The following values of volume per atom and density were computed for 14 crystals of two elements. All calculations were performed with PBE in the unnamed plane-wave code.

```
crystal,volume per atom (Å³),density (g/cm³)
Hf3H (Pnma),17.6,12.63
W3Si2 (Pm-3m),17.8,11.32
HfO3 (P4/mmm),10.9,8.59
Ni2Cu (cubic Laves),11.8,8.52
NiGe (Fd-3m),13.8,7.92
Co3N2 (P-3m1),9.1,7.51
LaMn3 (Cu3Au type),18.1,6.98
AgI (rock salt),29.2,6.68
Ca2W (cubic Laves),24.5,5.97
FeO (R-3m),10.8,5.52
NiH3 (Cu3Au type),4.7,5.42
ZrF2 (P4/mmm),17.9,4.00
Al6Ru (Cmcm),15.9,3.93
Cs3Ga (P-3m1),85.5,2.27
```

The density ranges from 2.27 g/cm³ for Cs3Ga to 12.63 g/cm³ for Hf3H. No clear relation between the density and the volume per atom can be seen in this table. The relation used is that density is the mean atomic mass divided by the volume per atom, with the mass in u, the volume in Å³, and a factor of 1.6605 to obtain g/cm³.